The table lists the band gap, electron affinity and ionisation energy of 10 films with (100) faces, as calculated with LDA in CP2K. Structural relaxation was carried out in advance with r2SCAN.

```
crystal         crystal structure             film  band gap (eV)  electron affinity (eV)  ionisation energy (eV)
LaCuSO(100)                P4/nmm            7.9 Å           1.66                     2.5                     4.2
Si5C(100)                   I-4m2  3.6 Å, H-capped           0.98                     3.4                     4.4
Zn5TeS4(100)                I-4m2            5.9 Å           1.38                     3.8                     5.2
CdHg4Te5(100)               I-4m2            9.2 Å           0.79                     4.4                     5.2
In3SbAs2(100)               I-4m2            6.6 Å           0.24                     4.6                     4.8
Hg5TeSe4(100)               I-4m2            8.8 Å           0.53                     4.8                     5.3
Al2Ga3As5(100)              I-4m2            6.0 Å           0.28                     4.9                     5.2
TiGeO4(100)                 I-4m2            3.7 Å           3.31                     5.1                     8.4
InAgS2(100)                Pna2_1           10.5 Å           0.80                     5.1                     5.9
NaNiO2(100)                  C2/m            5.0 Å           0.21                     6.6                     6.8
```

Crystals with a higher ionisation energy tend to have a larger electron affinity as well. An exception is formed by Zn5TeS4(100) and In3SbAs2(100): the ionisation energy of Zn5TeS4(100) (5.2 eV) is higher than that of In3SbAs2(100) (4.8 eV), yet its electron affinity (3.8 eV) is smaller than that of In3SbAs2(100) (4.6 eV). A mean ionisation energy of 6.5 eV is found for the 3 crystals that contain oxygen, compared with 5.1 eV for the remainder.